Listed here are 19 films with (11-20) faces together with their electron affinity and ionisation energy, each obtained from a PBE calculation in the unnamed plane-wave code.

| crystal | crystal structure | film | electron affinity (eV) | ionisation energy (eV) |
|---|---|---|---|---|
| YAlO3(11-20) | R-3c | 8.0 Å | 2.483 | 6.4 |
| MgBe3O4(11-20) | P3m1 | 4.3 Å | 2.196 | 5.9 |
| KCaCO3F(11-20) | P-6m2 | 7.7 Å | 1.873 | 5.7 |
| CdTe(11-20) | wurtzite | 9.3 Å | 3.850 | 5.4 |
| Zn2Hg2TeSe2S(11-20) | R3m | 10.7 Å | 4.587 | 5.4 |
| KYS2(11-20) | R-3m | 4.1 Å | 2.305 | 5.3 |
| HgSnCO(11-20) | R3m | 14.5 Å | 5.072 | 5.3 |
| GaInAs2(11-20) | R3m | 4.2 Å | 3.662 | 5.2 |
| In2CO(11-20) | P3m1 | 3.7 Å | 4.772 | 5.1 |
| AlGaPN(11-20) | R3m | 7.0 Å | 4.096 | 4.8 |
| Ga3InSb2As2(11-20) | P3m1 | 10.7 Å | 4.126 | 4.7 |
| AlN(11-20) | P6_3/mmc | 9.9 Å | 2.692 | 4.7 |
| GeSnTeSe(11-20) | R3m | 10.6 Å | 4.122 | 4.7 |
| AlInBiAs(11-20) | R3m | 20.1 Å | 4.358 | 4.5 |
| NaCuCl2(11-20) | P3m1 | 4.1 Å | 2.444 | 4.5 |
| Si3GeSn2C4(11-20) | P3m1 | 6.9 Å | 4.369 | 4.4 |
| BaSr2MgO4(11-20) | – | 8 Å, Mg at the surface | 2.134 | 3.8 |
| BaSrO2(11-20) | R-3m | 7.6 Å | 1.223 | 2.9 |
| LaY4N5(11-20) | R-3m | 3.5 Å | 1.825 | 2.7 |

At 6.4 eV, the ionisation energy of YAlO3(11-20) is the highest listed, whereas that of LaY4N5(11-20), at 2.7 eV, is the lowest. No consistent pattern links the electron affinity to the ionisation energy among these crystals. Averaged over the 3 crystals that contain nitrogen, the ionisation energy is 4.1 eV, against 5.0 eV for the rest.